The following table gives the densities of states near the Fermi level of 16 crystals of two elements, as calculated in Quantum ESPRESSO with PBE. All calculations used structures that had been relaxed beforehand with PBEsol. No calculation was needed for the mean atomic mass, since it follows from the formula.

| crystal | mean atomic mass (u) | DOS within 0.2 eV of the Fermi level (states/eV per atom) |
|---|---|---|
| CrN (rock salt) | 33 | 1.2 |
| MnO (P4_2/mmc) | 35 | 0.5 |
| ScSi (Cmcm) | 37 | 0.5 |
| NbO2 (rutile) | 42 | 0.5 |
| YAl3 (P6_3/mmc) | 42 | 0.3 |
| Mg3Sn (P6_3/mmc) | 48 | 0.5 |
| Ti3Ga (Fm-3m) | 53 | 1.1 |
| MoN (P6_3/mmc) | 55 | 0.4 |
| MoP (P6_3/mmc) | 63 | 0.4 |
| NbFe (Cmmm) | 74 | 0.8 |
| CoRu (Cmmm) | 80 | 1.5 |
| WP2 (Cmc2_1) | 82 | 0.2 |
| RhRu5 (C2/m) | 101 | 1.0 |
| WMo3 (R-3m) | 118 | 0.6 |
| CuW (P4/nmm) | 124 | 0.5 |
| PtMo (Pmma) | 146 | 0.7 |

Knowing the density of states near the Fermi level of a crystal in this table says little about its mean atomic mass. Of the crystals in the table, CoRu has the highest density of states near the Fermi level, at 1.5 states/eV per atom, and WP2 has the lowest, at 0.2 states/eV per atom.